Volume per atom and Fermi velocity of crystals of the CsCl type

For 13 crystals of the CsCl type, volume per atom and Fermi velocity were computed using mBEEF in VASP 6.6.1, and the results are collected below. Mean atomic masses come from the formulas, not from the calculations.

| crystal | volume per atom (Å³) | mean Fermi velocity (×10⁵ m/s) | mean atomic mass (u) |
|---|---|---|---|
| AgPt | 15.868 | 3.3 | 151 |
| PtRu | 14.293 | 4.2 | 148 |
| GaPt | 14.474 | 8.5 | 132 |
| CuPt | 12.983 | 3.0 | 129 |
| VRe | 13.544 | 5.2 | 119 |
| AlPt | 14.017 | 9.8 | 111 |
| VRu | 13.217 | 3.3 | 76 |
| VMo | 14.149 | 7.1 | 73 |
| AlRu | 13.041 | 5.8 | 64 |
| CoNi | 11.076 | 3.9 | 59 |
| FeCo | 11.379 | 5.9 | 57 |
| VCr | 11.857 | 5.1 | 51 |
| AlNi | 11.622 | 7.3 | 43 |

At 15.868 Å³, the volume per atom of AgPt is the largest in the set, while CoNi sits at the bottom with 11.076 Å³. The mean atomic mass mostly follows the volume per atom: the larger the one, the higher the other, with some exceptions.

Compare VMo with CuPt. The volume per atom of VMo is 14.149 Å³, that of CuPt 12.983 Å³, and yet the mean atomic mass of VMo (73 u) is lower than that of CuPt (129 u). For PtRu the volume per atom is 14.293 Å³ and for VMo it is 14.149 Å³, nearly equal. The mean atomic mass, however, is 148 u for PtRu and 73 u for VMo. Averaged over the 5 crystals that contain platinum, the volume per atom is 14.327 Å³, against 12.486 Å³ for the rest.